## Computed change in volume per atom and substitution energy of point defects in crystals that contain sulfur

The table below lists change in volume per atom and substitution energy for 12 point defects in crystals that contain sulfur, all calculated with r2SCAN in the unnamed plane-wave code.

```
crystal	crystal structure	defect	change in volume (%)	substitution energy (eV)
ZnGa2S4	I-4	N-doped, cell of 35 atoms	-1.748	2.7
Ba2CuHgS4	P4/mmm	P-doped, cell of 32 atoms	-1.412	2.3
Pb3SeS2	I4/mmm	As-doped, cell of 30 atoms	-0.210	1.8
ZnHg3Se2S2	Pmm2	As-doped, cell of 32 atoms	-0.370	1.5
Sn2PbSe2S	P3m1	Bi-doped, cell of 24 atoms	-0.065	1.3
TiS	WC type	P-doped, cell of 54 atoms	0.200	1.0
Al4SeC2S	I-4	Cl-doped, cell of 64 atoms	-0.248	0.9
InAgS2	Fdd2	Zn-doped, −1% biaxial strain in the (110) plane, cell of 32 atoms	-0.170	-0.1
Nb4PC2S	P-6m2	B-doped, +2.4% biaxial strain in the (0001) plane, cell of 32 atoms	0.261	-0.3
Pb7Te2S5	C2/m	Li-doped, cell of 28 atoms	-1.260	-0.5
ZnS	P6_3mc	Sc-doped, cell of 32 atoms	2.029	-0.5
In2S3	R-3c	Y-doped, cell of 30 atoms	1.226	-3.9
```

The largest change in volume per atom in the table belongs to Sc-doped ZnS, at 2.029 %, and the smallest to N-doped ZnGa2S4, at -1.748 %. In most cases a higher substitution energy goes along with a smaller change in volume per atom. Compare Bi-doped Sn2PbSe2S with Li-doped Pb7Te2S5: Bi-doped Sn2PbSe2S has the higher substitution energy, 1.3 eV against -0.5 eV, and still its change in volume per atom is larger, -0.065 % against -1.260 %.

We treat the defects as neutral and take the pure elements as the source and sink for exchanged atoms.